**Elastic constant C13 and longitudinal speed of sound of crystals of space group R3m**

For 7 crystals of space group R3m, the elastic constant C13 and longitudinal speed of sound were calculated with optB88-vdW. The calculations were run in SIESTA, and the results are collected in the table below.

```json
[
  {"crystal": "ZnTe", "C13 (GPa)": 32.33, "longitudinal speed of sound (km/s)": 3.859},
  {"crystal": "GaInSbP", "C13 (GPa)": 25.49, "longitudinal speed of sound (km/s)": 4.265},
  {"crystal": "ZnSe", "C13 (GPa)": 42.62, "longitudinal speed of sound (km/s)": 4.412},
  {"crystal": "InBSbP", "C13 (GPa)": 30.44, "longitudinal speed of sound (km/s)": 4.954},
  {"crystal": "GaBAsP", "C13 (GPa)": 35.14, "longitudinal speed of sound (km/s)": 6.440},
  {"crystal": "GaBN2", "C13 (GPa)": 100.01, "longitudinal speed of sound (km/s)": 8.793},
  {"crystal": "AlBP2", "C13 (GPa)": 46.57, "longitudinal speed of sound (km/s)": 8.834}
]
```

In general, the elastic constant C13 rises with the longitudinal speed of sound, though not in every case. GaInSbP and ZnTe run against this tendency. GaInSbP has the higher longitudinal speed of sound (4.265 km/s against 3.859 km/s), yet its elastic constant C13 is lower (25.49 GPa against 32.33 GPa).